### Crystals that contain gallium: calculated net spin moment per atom and mean nearest-neighbour distance

I calculated the net spin moment per atom and mean nearest-neighbour distance of 8 crystals that contain gallium with PBEsol, using the unnamed code, and collect the results in the table below. The mean atomic mass column requires no calculation, as it is determined by the formula of each crystal.

```
crystal            net moment per atom (μB)  mean atomic mass (u)  mean nearest-neighbour distance (Å)
PrGa3Pt (I-4m2)                       0.435                109.03                                2.629
TbYGa4 (P6/mmm)                       0.998                 87.79                                2.653
EuAl2GaAs (P3m1)                      1.375                 70.11                                2.625
Mn2GaCo4Si (R-3m)                     1.125                 55.43                                2.384
Ba2GaFe3O8 (P3)                       1.071                 45.71                                1.982
Ga2CuO4 (spinel)                      0.143                 38.14                                1.972
VGaCu4O8 (I-4m2)                      0.205                 35.92                                1.831
Ti2AlGaO6 (R3)                        0.200                 28.84                                1.919
```

As a rule, though not without exception, a crystal with a higher mean atomic mass also has a larger mean nearest-neighbour distance here. The trend breaks down for PrGa3Pt relative to TbYGa4. Its mean atomic mass is higher, at 109.03 u against 87.79 u, but its mean nearest-neighbour distance is smaller, at 2.629 Å against 2.653 Å. Of the crystals in the table, TbYGa4 has the largest mean nearest-neighbour distance, 2.653 Å, and VGaCu4O8 has the smallest, 1.831 Å.